# Table of crystals that contain oxygen with density and mean nearest-neighbour distance

We calculate density and mean nearest-neighbour distance for 9 crystals that contain oxygen with PET-OMat-S, running UPET, and list the results below. Unlike the other columns, the mean atomic mass is read off the formula rather than computed. These results do not settle whether all the crystals can be made. A few of them exist only on paper.

```
crystal     structure  mean atomic mass (u)  density (g/cm³)  mean nearest-neighbour distance (Å)
NaLiVO2            Cm                 22.57             2.85                                2.135
Li2Co3SbO8       R-3m                 31.46             5.23                                1.943
Ce2SO2          P-3m1                 68.86             6.21                                2.485
ScTaPb2O6      P4/mmm                 73.63             8.88                                2.160
BaNaCeAsO6      F-43m                 47.14             5.62                                2.123
La2FeCoO6       Fm-3m                 48.86             7.01                                2.075
NbVO4          I4_1md                 34.64             4.94                                1.994
Mg3CdO4         P-4m2                 31.17             3.88                                2.028
NaLiZr4O8       F-43m                 37.34             4.49                                2.170
```

The mean atomic mass and the density tend to rise together here: a higher mean atomic mass usually comes with a higher density. Compare NaLiZr4O8 with Li2Co3SbO8: the mean atomic mass of NaLiZr4O8 is higher (37.34 u against 31.46 u), and still its density is lower, at 4.49 g/cm³ against 5.23 g/cm³. NaLiZr4O8 is the less dense of the two although its atoms are heavier. They take up more room, 13.8 Å³ per atom against 10.0 Å³ for Li2Co3SbO8, and since density is the mean atomic mass over the volume per atom, that accounts for it. The 3 crystals that contain lithium have a mean density of 4.19 g/cm³. The others average 6.09 g/cm³.